## Elastic constant C13, elastic constant C44, volume per atom and shear modulus of crystals of space group P-6

This table gives 12 crystals of space group P-6 and their elastic constant C13, elastic constant C44, volume per atom and shear modulus. All values come from PET-OMAD-S calculations run in UPET.

| crystal | C13 (GPa) | C44 (GPa) | volume per atom (Å³) | shear modulus (GPa) |
|---|---|---|---|---|
| Ta2VN3 | 144.5 | 190 | 10.53 | 170 |
| Ta3VW2C6 | 143.2 | 146 | 11.17 | 137 |
| Hf3Si3N8 | 83.7 | 50 | 13.39 | 51 |
| Ir6Si2Ge | 185.1 | 94 | 14.05 | 40 |
| TaReMoP3 | 212.0 | 175 | 14.38 | 106 |
| Pd6SiGe2 | 151.1 | 73 | 14.49 | 45 |
| Hf3Ge3N8 | 90.2 | 32 | 14.53 | 37 |
| TaWMoP3 | 186.9 | 184 | 14.57 | 114 |
| Pt6Si2Ge | 181.4 | 76 | 14.60 | 46 |
| Pt6SiGe2 | 192.5 | 73 | 14.92 | 34 |
| Ta2Pt6Si | 177.4 | 16 | 15.37 | 33 |
| Hf3Sn3N8 | 86.8 | 16 | 16.65 | 14 |

Of the crystals in the table, Hf3Sn3N8 has the largest volume per atom, at 16.65 Å³. Ta2VN3 has the smallest, at 10.53 Å³. The table shows a tendency. The larger the volume per atom, the lower the shear modulus, in most cases. TaWMoP3 and Ir6Si2Ge are an exception. TaWMoP3 has the larger volume per atom (14.57 Å³ against 14.05 Å³). Yet its shear modulus is higher, at 114 GPa against 40 GPa. The comparison of Pt6Si2Ge with Hf3Ge3N8 also runs against the tendency. The volume per atom of Pt6Si2Ge is 14.60 Å³, and that of Hf3Ge3N8 is 14.53 Å³. The shear modulus of Pt6Si2Ge, however, is higher, at 46 GPa compared with 37 GPa. Pd6SiGe2 and TaWMoP3 have nearly the same volume per atom, 14.49 Å³ and 14.57 Å³. Their shear modulus differs clearly, at 45 GPa and 114 GPa. The volume per atom increases steadily along the series Hf3Si3N8 13.39 Å³, Hf3Ge3N8 14.53 Å³, Hf3Sn3N8 16.65 Å³.